Results for point defects in crystals that contain nitrogen: maximum atomic spin moment and maximum gap near the Fermi level

The table lists the maximum atomic spin moment and maximum gap near the Fermi level of 7 point defects in crystals that contain nitrogen, which we calculate with LDA in GPAW. We first relax all structures with PBEsol and then run the calculations on them.

```
crystal  crystal structure                                        defect  max. spin moment of an atom (μB)  max. gap near the Fermi level (eV)
LiH2N                  I-4   Li vacancy (14-fold site), cell of 31 atoms                              0.10                               2.779
Ge3N4                Fd-3m    Ge vacancy (6-fold site), cell of 27 atoms                              0.00                               1.496
GaN               wurtzite                    Pb-doped, cell of 36 atoms                              0.12                               1.214
Mg4HfN4              P-43m                     C-doped, cell of 36 atoms                              0.19                               1.702
Si3N4               P6_3/m     N vacancy (site 1 of 2), cell of 27 atoms                              0.11                               2.339
Hf3N4                I-43d                                      16.7% Mn                              2.46                               0.336
Zr2N2O                Immm  25% V, +3% biaxial strain in the (100) plane                              0.81                               0.785
```

Sorting by maximum atomic spin moment, we find that the maximum gap near the Fermi level mostly falls as the maximum atomic spin moment rises. A comparison of the N vacancy in Si3N4 and the Ge vacancy in Ge3N4 runs against this tendency. The N vacancy in Si3N4 has the larger maximum atomic spin moment of the two (0.11 μB against 0.00 μB), while its maximum gap near the Fermi level (2.339 eV) is larger than that of the Ge vacancy in Ge3N4 (1.496 eV). Hf3N4 with 16.7% Mn gives the largest maximum atomic spin moment, 2.46 μB. At the other end, the Ge vacancy in Ge3N4 gives 0.00 μB.